Listed here are 16 crystals of space group Cmm2 with their formation energy, volume per atom and maximum zone-centre phonon frequency without LO shift, as calculated with SevenNet-0 in SevenNet 0.13.0.

| crystal | formation energy (eV/atom) | volume per atom (Å³) | max. phonon at Γ, no LO shift (cm⁻¹) |
|---|---|---|---|
| HfSiSn2O8 | −2.32 | 11.37 | 790 |
| TiSiSn2O8 | −2.20 | 10.90 | 775 |
| ZrGeSn2O8 | −2.05 | 12.04 | 740 |
| Ti2IrRuO8 | −1.94 | 10.96 | 697 |
| ZrTi2TaO8 | −3.06 | 11.76 | 683 |
| Zr3TaGe2C2 | −0.20 | 20.22 | 666 |
| HfTi2NbO8 | −3.03 | 11.64 | 662 |
| Si5Sn2C | 0.31 | 20.46 | 593 |
| Be3CdTe2S2 | −0.54 | 21.18 | 486 |
| CuSn2O3 | −1.05 | 17.89 | 484 |
| Al5Cu4Ag3 | −0.11 | 15.35 | 356 |
| Mg3CdTe2S2 | −0.98 | 28.79 | 285 |
| Co13Rh3 | 0.00 | 11.39 | 284 |
| CdHg3Te2S2 | −0.23 | 31.65 | 222 |
| Ga3InSb2As2 | −0.20 | 28.29 | 195 |
| TaWMo2 | −0.14 | 16.52 | 177 |

I find the highest formation energy for Si5Sn2C and the lowest for ZrTi2TaO8, at 0.31 eV/atom and −3.06 eV/atom respectively. A higher maximum zone-centre phonon frequency without LO shift mostly goes with a lower formation energy in this table. Compare Si5Sn2C and CdHg3Te2S2. Although the maximum zone-centre phonon frequency without LO shift of Si5Sn2C (593 cm⁻¹) is higher than that of CdHg3Te2S2 (222 cm⁻¹), the formation energy of Si5Sn2C (0.31 eV/atom) is higher than that of CdHg3Te2S2 (−0.23 eV/atom). A near match in maximum zone-centre phonon frequency without LO shift (666 cm⁻¹ for Zr3TaGe2C2, 662 cm⁻¹ for HfTi2NbO8) does not bring a match in formation energy, which is −0.20 eV/atom and −3.03 eV/atom respectively. I compared the 7 crystals that contain oxygen with the remainder. Their mean formation energy is −2.24 eV/atom, that of the others −0.23 eV/atom.